A data brief on crystals with the zinc-blende structure: linear thermal expansion coefficient at 300 K and maximum zone-centre phonon frequency without LO shift

Listed here are 8 crystals with the zinc-blende structure together with their linear thermal expansion coefficient at 300 K and maximum zone-centre phonon frequency without LO shift. The values come from PBEsol calculations run in Quantum ESPRESSO.

```
crystal	linear thermal expansion at 300 K (×10⁻⁶/K)	max. phonon at Γ, no LO shift (cm⁻¹)
ZnSe	7.10	210.24
MgS	4.56	332.58
BeTe	7.21	477.02
MgO	5.32	493.79
TiN	3.35	565.56
BAs	3.92	692.82
BP	2.87	811.11
BN	1.66	1048.91
```

At 1048.91 cm⁻¹, the maximum zone-centre phonon frequency without LO shift of BN is the highest in the set. At the other end is ZnSe, with 210.24 cm⁻¹. On the whole, the linear thermal expansion coefficient at 300 K and the maximum zone-centre phonon frequency without LO shift move in opposite directions: a larger linear thermal expansion coefficient at 300 K mostly goes with a lower maximum zone-centre phonon frequency without LO shift.

For BeTe and ZnSe, the relation is reversed. The linear thermal expansion coefficient at 300 K of BeTe is larger (7.21 ×10⁻⁶/K against 7.10 ×10⁻⁶/K), but its maximum zone-centre phonon frequency without LO shift is higher (477.02 cm⁻¹ against 210.24 cm⁻¹). The mean maximum zone-centre phonon frequency without LO shift is 850.95 cm⁻¹ among the 3 crystals that contain boron and 415.84 cm⁻¹ among those that do not.